# Calculated formation energy and volume per atom of crystals that contain lithium

This table reports calculated formation energy and volume per atom for 8 crystals that contain lithium. The calculations were made with PBE in Quantum ESPRESSO 7.5.

\begin{tabular}{lrrr}
\hline
crystal & structure & formation energy (eV/atom) & volume per atom (Å³) \\
\hline
LiAlSn2O6 & Pmm2 & -1.6821 & 12.62 \\
LiS & P-62m & -0.9210 & 16.99 \\
Li4PH & I4\_1/a & -0.5404 & 14.31 \\
LiSbTe2 & R-3m & -0.4416 & 28.76 \\
LiZn2Ir & Heusler & -0.3353 & 13.73 \\
Li4Te6CO & P-62m & -0.2352 & 23.67 \\
NaLiMg2Pd2H6 & P-3m1 & -0.1656 & 11.82 \\
LiTlSnP2 & P-4m2 & -0.1124 & 27.47 \\
\hline
\end{tabular}

No clear trend links the volumes per atom in the table to the formation energies. LiSbTe2 has the largest volume per atom in the table, at 28.76 Å³, while NaLiMg2Pd2H6 has the smallest, at 11.82 Å³.